Here we collect the refractive index, mean nearest-neighbour distance and birefringence of 13 crystals that contain fluorine. The values come from calculations with PBE, run in the unnamed plane-wave code.

| crystal | long-wavelength refractive index | mean nearest-neighbour distance (Å) | birefringence, extraordinary less ordinary index |
|---|---|---|---|
| Rb2PtF6 (P-3m1) | 1.526 | 2.21 | −0.0388 |
| NaLi3F4 (Pm-3m) | 1.409 | 2.14 | 0.0000 |
| BaBrF (P4/nmm) | 1.790 | 2.94 | −0.0252 |
| LiHF2 (R-3m) | 1.378 | 1.37 | 0.0994 |
| YF3 (ReO3 type) | 1.400 | 2.19 | 0.0000 |
| CdSnF6 (R-3) | 1.498 | 2.03 | 0.0133 |
| CsGaF4 (I-4m2) | 1.409 | 2.02 | −0.0035 |
| Ca3CdF8 (Pm-3m) | 1.547 | 2.38 | 0.0000 |
| CaCdF4 (P4/mmm) | 1.591 | 2.38 | −0.0063 |
| BaLiF3 (cubic perovskite) | 1.609 | 2.18 | 0.0000 |
| Tl2SnF6 (P-3m1) | 1.681 | 2.23 | −0.0388 |
| RbZnF3 (cubic perovskite) | 1.582 | 2.27 | 0.0000 |
| CaCd3F8 (Pm-3m) | 1.639 | 2.38 | 0.0000 |

There is a trend between the mean nearest-neighbour distance and the refractive index. Crystals with a larger mean nearest-neighbour distance mostly show a higher refractive index. An exception is YF3. Its mean nearest-neighbour distance of 2.19 Å is larger than the 2.03 Å of CdSnF6. Its refractive index of 1.400 is lower than the 1.498 of CdSnF6.

Ca3CdF8 and BaLiF3 are another exception. Ca3CdF8 has the larger mean nearest-neighbour distance, with 2.38 Å against 2.18 Å. Yet its refractive index is lower than that of BaLiF3, with 1.547 against 1.609. The mean nearest-neighbour distance of YF3 (2.19 Å) is close to that of Tl2SnF6 (2.23 Å). The refractive index is not. It is 1.400 for YF3 and 1.681 for Tl2SnF6. Of all crystals here, BaBrF has the largest mean nearest-neighbour distance, with 2.94 Å. At the other end is LiHF2, with 1.37 Å.